**Table of minimum direct gap, volume per atom and minimum optical phonon frequency for crystals that contain indium**

The following table gives the minimum direct gap, volume per atom and minimum optical phonon frequency of 15 crystals that contain indium. The values are results of PBE calculations carried out in the unnamed plane-wave code.

| crystal | structure | minimum direct gap (eV) | volume per atom (Å³) | min. optical phonon at Γ (cm⁻¹) |
|---|---|---|---|---|
| Al4In4Sb3AsP4 | R3m | 0.213 | 27.34 | 46.7 |
| LiIn2CuSe4 | I-4 | 0.402 | 26.14 | 58.3 |
| AlIn2N3 | P6_3mc | 0.402 | 14.19 | 52.2 |
| InAuS3 | C2/c | 0.664 | 23.05 | 35.9 |
| Ga5InN6 | P3m1 | 0.706 | 12.44 | 61.3 |
| Ga3InN4 | Pm | 0.835 | 12.77 | 103.0 |
| CuInS2 | P6_3/mmc | 0.952 | 23.59 | 16.1 |
| In2O3 | R-3c | 1.043 | 13.24 | 116.2 |
| ScAlIn2N4 | P2/m | 1.209 | 11.54 | 117.3 |
| YGaIn2O6 | P-6m2 | 1.514 | 13.56 | 53.1 |
| Al2GaInN4 | P-4m2 | 1.624 | 12.13 | 116.9 |
| AlInO3 | P6_3/mmc | 2.471 | 11.24 | 90.5 |
| ScInO3 | R3c | 2.722 | 12.57 | 132.5 |
| ScAlIn2O6 | R3 | 2.817 | 11.68 | 148.4 |
| InB3O6 | C2 | 3.497 | 12.45 | 127.6 |

The minimum optical phonon frequency ranges from 16.1 cm⁻¹ for CuInS2 to 148.4 cm⁻¹ for ScAlIn2O6. On the whole, the minimum direct gap is larger where the minimum optical phonon frequency is higher. A departure from this is found for LiIn2CuSe4 and CuInS2. Although the minimum optical phonon frequency of LiIn2CuSe4 is higher (58.3 cm⁻¹ versus 16.1 cm⁻¹), its minimum direct gap is smaller (0.402 eV versus 0.952 eV). A further exception is Ga3InN4: its minimum optical phonon frequency of 103.0 cm⁻¹ is higher than the 53.1 cm⁻¹ of YGaIn2O6, yet its minimum direct gap of 0.835 eV is smaller than the 1.514 eV of YGaIn2O6. Averaged over the 3 crystals that contain scandium, the minimum optical phonon frequency is 132.7 cm⁻¹, against 73.2 cm⁻¹ for the others.

It should be borne in mind that these calculations say nothing about whether every crystal listed can be synthesised. Some are known only on paper.